The longitudinal speed of sound, Debye temperature and maximum zone-centre phonon frequency without LO shift of crystals of space group P2/m from calculations

In this section we compare 8 crystals of space group P2/m. With MACE-MPA-0 in MACE, we calculate their longitudinal speed of sound, Debye temperature and maximum zone-centre phonon frequency without LO shift, which the table lists. We do not calculate the mean atomic mass. We take it from the formula of each crystal.

| crystal | mean atomic mass (u) | longitudinal speed of sound (km/s) | elastic Debye temperature (K) | max. phonon at Γ, no LO shift (cm⁻¹) |
|---|---|---|---|---|
| BaSrAs4O12 | 39.8 | 6.0 | 455 | 713 |
| AlGaCu2O4 | 36.0 | 6.5 | 509 | 670 |
| MgZn4CdO6 | 41.2 | 6.0 | 438 | 529 |
| Al8CoNi4Pt | 50.3 | 6.4 | 496 | 364 |
| Co3Ni | 58.9 | 6.2 | 496 | 264 |
| Nb12AlAgPt2 | 102.5 | 5.3 | 362 | 252 |
| Ni2Pt3Ru5 | 120.8 | 5.6 | 409 | 216 |
| Y2Sc2AlInSb6 | 95.0 | 4.0 | 238 | 183 |

At 509 K, the Debye temperature of AlGaCu2O4 is the highest Debye temperature in the table. The lowest Debye temperature belongs to Y2Sc2AlInSb6, with 238 K. As a rule, the table shows a higher longitudinal speed of sound for crystals whose Debye temperature is higher.